The table lists Fermi velocity, mean nearest-neighbour distance, density and lattice parameter c for 9 crystals of the WC type, calculated with PW91 in SIESTA.

| crystal | mean Fermi velocity (×10⁵ m/s) | mean nearest-neighbour distance (Å) | density (g/cm³) | c (Å) |
|---|---|---|---|---|
| VN | 2.435 | 2.07 | 6.22 | 2.6554 |
| MoP | 5.971 | 2.47 | 7.17 | 3.2068 |
| WP | 6.579 | 2.48 | 12.03 | 3.2223 |
| TiS | 2.334 | 2.49 | 4.41 | 3.2348 |
| TaP | 4.055 | 2.54 | 11.00 | 3.3363 |
| NbP | 2.988 | 2.55 | 6.36 | 3.3432 |
| TiSe | 2.187 | 2.63 | 5.95 | 3.4256 |
| CoCu | 3.278 | 2.49 | 8.90 | 4.2642 |
| CuPt | 7.469 | 2.69 | 15.24 | 4.3594 |

Where the mean nearest-neighbour distance is larger, the lattice parameter c is usually larger too. One case against the tendency is NbP versus CoCu: mean nearest-neighbour distance 2.55 Å against 2.49 Å, but lattice parameter c 3.3432 Å against 4.2642 Å, so the lattice parameter c of NbP is smaller.

With PW91, volumes usually come out slightly larger than measured and densities slightly too low.